### Calculated electron affinity and minimum direct gap of films with (11-20) faces that contain nitrogen

Here we summarize LDA calculations in GPAW of the electron affinity and minimum direct gap for 14 films with (11-20) faces that contain nitrogen. We took the structures as relaxed with PBEsol and did not relax them again.

```
crystal,crystal structure,film,electron affinity (eV),minimum direct gap (eV)
Cd3Hg2Ge5N10(11-20),–,"8 Å, Hg at the surface",5.37,0.45
Ga4AsPN2(11-20),–,"7 Å, P at the surface",4.71,0.63
GaInAsN(11-20),–,"7 Å, As at the surface",4.58,0.48
Ga2AsN(11-20),P3m1,7.1 Å,4.51,0.62
AlGaPN(11-20),P3m1,7.0 Å,4.49,1.04
Ga2In2SbAsN2(11-20),–,"7 Å, Sb at the surface",4.44,0.44
Al3Ga5In2N10(11-20),–,"8 Å, In at the surface",4.43,1.41
MgGeN2(11-20),P3m1,9.6 Å,4.28,0.84
GaN(11-20),R-3m,9.4 Å,4.08,0.54
AlGaAsN(11-20),P3m1,3.5 Å,3.32,2.12
Al3B5Sb2N10(11-20),–,"7 Å, Sb at the surface",3.06,1.89
Sc2Al3Ga5N10(11-20),–,"8 Å, Sc at the surface",2.68,2.12
Y2Al3Ga5N10(11-20),–,"8 Å, Y at the surface",2.29,1.79
Ca2HN(11-20),P-3m1,10.4 Å,1.83,1.10
```

The electron affinity spans from 1.83 eV for Ca2HN(11-20) to 5.37 eV for Cd3Hg2Ge5N10(11-20). As a rule, the minimum direct gap is smaller where the electron affinity is larger, with some exceptions.

The trend does not hold for Ga4AsPN2(11-20) and Ga2In2SbAsN2(11-20). With 4.71 eV against 4.44 eV, Ga4AsPN2(11-20) has the larger electron affinity, and still its minimum direct gap, at 0.63 eV, is larger than that of Ga2In2SbAsN2(11-20), at 0.44 eV. With almost equal electron affinity (4.44 eV for Ga2In2SbAsN2(11-20), 4.43 eV for Al3Ga5In2N10(11-20)), these two still differ clearly in minimum direct gap: 0.44 eV against 1.41 eV.